**Band gaps of crystals that contain nitrogen**

I calculated the band gaps of 6 crystals that contain nitrogen with rev-vdW-DF2, using CP2K 2026.2, and collect the results in the table below. The crystal structures were relaxed beforehand with PBEsol. Unlike the other columns, the mean atomic mass is not a result of the calculations but is fixed by the formula.

| crystal | band gap (eV) | mean atomic mass (u) |
|---|---|---|
| HfNbCN (R3m) | 0.00 | 74.35 |
| ScAl2InN4 (P2/m) | 1.85 | 33.72 |
| Hf2W2N5 (C2/m) | 0.00 | 88.30 |
| Sc3In2N5 (C2/m) | 1.19 | 43.45 |
| ZrHfNb2N4 (P-6m2) | 0.00 | 63.94 |
| ScAlN2 (I4_1/amd) | 0.95 | 24.99 |

Averaged over the 3 crystals that contain scandium, the band gap is 1.33 eV. For the other crystals the mean is 0.00 eV. I observe a general tendency for the mean atomic mass to be lower in crystals whose band gap is larger, with some exceptions. An exception is ScAl2InN4: its band gap of 1.85 eV is larger than that of ScAlN2 (0.95 eV), but its mean atomic mass is higher, 33.72 u compared with 24.99 u.